**Shear modulus and longitudinal speed of sound for a set of crystals that contain potassium**

Each row gives the calculated shear modulus and longitudinal speed of sound of one of 11 crystals that contain potassium (PET-OMat-S, UPET).

<table>
<tr><th>crystal</th><th>shear modulus (GPa)</th><th>longitudinal speed of sound (km/s)</th></tr>
<tr><td>Cs2KLiCl4 (P4mm)</td><td>3.8</td><td>2.52</td></tr>
<tr><td>CsK3Ag2Bi2 (Pm)</td><td>5.6</td><td>2.14</td></tr>
<tr><td>K6ZnTe4 (P6_3mc)</td><td>7.0</td><td>2.85</td></tr>
<tr><td>K2AgBi (Cmcm)</td><td>8.5</td><td>2.44</td></tr>
<tr><td>KNaTe (P4/nmm)</td><td>9.3</td><td>3.13</td></tr>
<tr><td>KPbP (Imma)</td><td>13.6</td><td>3.02</td></tr>
<tr><td>K3Zn2HgSb3 (R32)</td><td>14.1</td><td>3.07</td></tr>
<tr><td>K2NaAlAsP (Ima2)</td><td>15.1</td><td>4.18</td></tr>
<tr><td>K2Li8NbVO10 (P1)</td><td>42.4</td><td>6.42</td></tr>
<tr><td>K3VBi2O9 (P4/mmm)</td><td>67.9</td><td>5.42</td></tr>
<tr><td>KBaV2O6 (Fm-3m)</td><td>106.8</td><td>7.66</td></tr>
</table>

Crystals with a higher shear modulus mostly have a higher longitudinal speed of sound as well. CsK3Ag2Bi2 goes against this: its shear modulus is higher than that of Cs2KLiCl4 (5.6 GPa against 3.8 GPa), yet its longitudinal speed of sound is lower (2.14 km/s against 2.52 km/s). The longitudinal speed of sound ranges from 2.14 km/s for CsK3Ag2Bi2 to 7.66 km/s for KBaV2O6. For the 3 crystals that contain vanadium, the longitudinal speed of sound averages 6.50 km/s. For the others it averages 2.92 km/s.

Some of these crystals exist only on paper, and calculations like these do not show which of them can be made.